This table contains 14 point defects in crystals that contain nitrogen together with their gap between filled and empty levels and maximum atomic spin moment. None of the values were taken from elsewhere, since I calculated all of them with r2SCAN in VASP 6.6.1.

| crystal | crystal structure | defect | gap between filled and empty levels (eV) | max. spin moment of an atom (μB) |
|---|---|---|---|---|
| Zr3Si3N8 | R3 | N interstitial, cell of 29 atoms | 0.000 | 0.098 |
| AlN | wurtzite | N vacancy, cell of 47 atoms | 0.662 | 0.107 |
| Ca2Mg4AsN3 | Cm | La-doped, cell of 30 atoms | 0.199 | 0.109 |
| SiGe5N8 | Pm | Ga-doped, cell of 28 atoms | 0.000 | 0.188 |
| AlGa7N8 | Cm | Si-doped, cell of 48 atoms | 0.419 | 0.193 |
| Mg3BN3 | P6_3/mmc | 16.7% Ge | 0.641 | 0.227 |
| Ge3N4 | P31c | B-doped, cell of 28 atoms | 0.000 | 0.281 |
| Al2Ga3InN6 | Cm | C-doped, cell of 36 atoms | 0.203 | 0.292 |
| AgCNO | R3m | H interstitial, cell of 33 atoms | 0.626 | 0.298 |
| Sc2InN3 | Immm | Ge-doped, cell of 30 atoms | 0.069 | 0.299 |
| YScAlInN4 | P2/m | Sc vacancy, cell of 31 atoms | 0.000 | 0.315 |
| Y6ScAlN8 | C2/m | 12.5% C | 0.170 | 0.317 |
| ScAl2N3 | Cm | F interstitial, cell of 37 atoms | 0.756 | 0.446 |
| ZnSiN2 | Pna2_1 | Cu-doped, cell of 32 atoms | 0.300 | 0.558 |

The gap between filled and empty levels and the maximum atomic spin moment do not seem to be related in any clear way here.